**Table of effective electron masses for crystals of space group Amm2**

Calculations with PBEsol in GPAW supplied the effective electron masses shown below for 9 crystals of space group Amm2. Structural relaxation had been carried out earlier with PBE. The mean atomic mass is not a calculated result but follows directly from the formula.

| crystal | mean atomic mass (u) | electron mass (mₑ) |
|---|---|---|
| MgCd3Te4 | 109 | 0.1 |
| Mg2Cd2Te3Se | 92 | 0.1 |
| ZrTiSn2O6 | 47 | 0.3 |
| GeSnO3 | 48 | 0.4 |
| YTaPb2O6 | 78 | 0.4 |
| ZnBe3O4 | 20 | 0.5 |
| Mg2ZrTiO6 | 28 | 0.5 |
| Zr3GeO8 | 40 | 0.7 |
| KLaTi2O6 | 37 | 1.0 |

Crystals that contain magnesium, 3 in number, show a mean effective electron mass of 0.2 mₑ, compared with 0.6 mₑ for the rest. On the whole, the effective electron mass is smaller where the mean atomic mass is higher. Compared with ZnBe3O4, KLaTi2O6 has the higher mean atomic mass (37 u against 20 u) and yet the larger effective electron mass (1.0 mₑ against 0.5 mₑ).